### Values of density of states near the Fermi level and change in volume per atom in point defects in crystals that contain gallium

All values in the table were calculated with PBEsol using GPAW. They cover the density of states near the Fermi level and change in volume per atom of 14 point defects in crystals that contain gallium.

```
crystal     crystal structure                                           defect  DOS within 0.4 eV of the Fermi level (states/eV per atom)  change in volume (%)
Mg4GaBi                  R-3m                       Ag-doped, cell of 24 atoms                                                        0.2                -0.907
Li2AlGa2Ge                 Cm                       Zn-doped, cell of 24 atoms                                                        0.3                -0.707
Ga4In2Au3               P-3m1                                         6.25% Zn                                                        0.3                -0.349
Ga2Cu                  P4/mmm                                         6.25% Si                                                        0.3                -0.292
Zr2Ga                  I4/mcm                       Zn-doped, cell of 24 atoms                                                        1.0                -0.203
GaB2As3                  P3m1                                         16.7% Si                                                        0.2                -0.178
Cr3Ga                   Pm-3n                                         12.5% Ge                                                        0.7                -0.133
AlGaAu                   R-3m                       Ag-doped, cell of 24 atoms                                                        0.3                 0.019
GaIn2Te2Se               P3m1                       Ge-doped, cell of 24 atoms                                                        0.4                 0.162
KGa2In2                I4/mmm                                           10% Al                                                        0.3                 0.401
LiGa2Ir                I4/mmm  25% Pd, +1.5% biaxial strain in the (001) plane                                                        0.4                 0.673
LiGa2Pt               Heusler                       Sn-doped, cell of 32 atoms                                                        0.2                 1.781
Ga3Pt2                  P-3m1                                         11.1% Sn                                                        0.2                 2.986
Ti4AlGaC2               P-6m2                       Si-doped, cell of 32 atoms                                                        0.4                 3.331
```

In the table, Ag-doped Mg4GaBi has the smallest change in volume per atom, -0.907 %, and Si-doped Ti4AlGaC2 the largest, 3.331 %. The change in volume per atom does not follow the density of states near the Fermi level in any clear way.